The table below gives the lattice parameter a, formation energy and density of 9 crystals of space group P2_1/m that contain hydrogen, as calculated with MACE-MPA-0 in MACE. The values of mean atomic mass are taken from the formula of each crystal and were not calculated.

| crystal | mean atomic mass (u) | a (Å) | formation energy (eV/atom) | density (g/cm³) |
|---|---|---|---|---|
| YHO2 | 30 | 4.333 | −2.797 | 4.5 |
| LaHO2 | 43 | 4.506 | −2.769 | 5.2 |
| CsPH2O4 | 29 | 4.965 | −2.014 | 3.1 |
| RbPH2O4 | 23 | 4.942 | −2.002 | 2.7 |
| Li4H3ClO3 | 10 | 5.585 | −1.741 | 1.4 |
| Li4H3BrO3 | 14 | 5.490 | −1.698 | 1.9 |
| Li4H3IO3 | 19 | 5.490 | −1.651 | 2.2 |
| CsAsH2O4 | 34 | 5.194 | −1.534 | 3.4 |
| CaMgH4 | 11 | 5.937 | −0.424 | 1.7 |

As a rule, the density and the lattice parameter a move in opposite directions in this table, although individual crystals may depart from this. Compare CsAsH2O4 and RbPH2O4: the density is higher for CsAsH2O4 (3.4 g/cm³ against 2.7 g/cm³), whereas the lattice parameter a of CsAsH2O4 is larger (5.194 Å against 4.942 Å). This does not follow the tendency.